Crystals that contain lithium: density and band gap

This table holds calculated density and band gap for 8 crystals that contain lithium. The method was PBEsol, run in VASP.

| crystal | density (g/cm³) | band gap (eV) |
|---|---|---|
| Li3Bi (I4/mmm) | 5.20 | 0.39 |
| Li8SeS3 (Pm-3m) | 2.04 | 2.92 |
| LiHF2 (I4/mcm) | 2.50 | 7.96 |
| LiAg3 (P6_3/mmc) | 8.58 | 0.00 |
| Li2GePbSe4 (I-4) | 4.65 | 0.66 |
| LiMg14SbO16 (P4/mmm) | 3.84 | 1.47 |
| SrLiAlF6 (P312) | 3.42 | 7.39 |
| LiBiTe2 (I4_1/amd) | 6.75 | 0.24 |

Here density and band gap mostly move in opposite directions. A higher density usually comes with a smaller band gap. Compare LiHF2 and Li8SeS3. LiHF2 has the higher density, 2.50 g/cm³ against 2.04 g/cm³. But its band gap, 7.96 eV, is larger than the 2.92 eV of Li8SeS3. LiAg3 has the highest density in the table, at 8.58 g/cm³. Li8SeS3 has the lowest density, at 2.04 g/cm³.